Using the unnamed code with rVV10, I calculated the substitution energy, maximum gap near the Fermi level, change in volume per atom and distance to the site's neighbours of 9 point defects in crystals that contain sulfur, and these are the values.

| crystal | crystal structure | defect | substitution energy (eV) | max. gap near the Fermi level (eV) | change in volume (%) | mean distance to neighbours (Å) |
|---|---|---|---|---|---|---|
| WS2 | P6_3/mmc | Sn-doped, cell of 24 atoms | 4.968 | 0.50 | 3.6 | 2.56 |
| GeS | Pnma | P-doped, cell of 32 atoms | 1.789 | 1.13 | -0.7 | 2.46 |
| GeS2 | P4_2/nmc | Si-doped, cell of 24 atoms | -0.867 | 0.79 | -0.8 | 2.18 |
| SnS | Pnma | P-doped, +2.4% biaxial strain in the (100) plane, cell of 32 atoms | 1.947 | 0.86 | -0.9 | 2.72 |
| Pt2Sn3S10 | C2/m | As-doped, cell of 45 atoms | 1.858 | 0.61 | -1.0 | 2.72 |
| Sb2S3 | Pnma | Pt-doped, cell of 40 atoms | 1.015 | 0.84 | -1.3 | 2.35 |
| HfS2 | CdI2 type | Mg-doped, cell of 27 atoms | 3.433 | 1.07 | -1.7 | 2.61 |
| SnS2 | P6_3mc | Pt-doped, cell of 24 atoms | -0.097 | 0.84 | -2.1 | 2.45 |
| ZrS2 | CdI2 type | Mo-doped, cell of 27 atoms | 3.742 | 0.21 | -2.1 | 2.51 |

Crystals with a larger distance to the site's neighbours mostly have a higher substitution energy as well. Compared with Mo-doped ZrS2, As-doped Pt2Sn3S10 has a larger distance to the site's neighbours (2.72 Å against 2.51 Å) and still a substitution energy that is lower (1.858 eV against 3.742 eV). I also see the tendency broken for P-doped SnS against Sn-doped WS2. With 2.72 Å, P-doped SnS has a larger distance to the site's neighbours than Sn-doped WS2 (2.56 Å), while its substitution energy (1.947 eV) is lower than that of Sn-doped WS2 (4.968 eV). Of all entries, Sn-doped WS2 shows the highest substitution energy, at 4.968 eV, while the lowest substitution energy belongs to Si-doped GeS2, at -0.867 eV. Each defect is neutral, and its energy assumes that atoms are exchanged with the pure elements.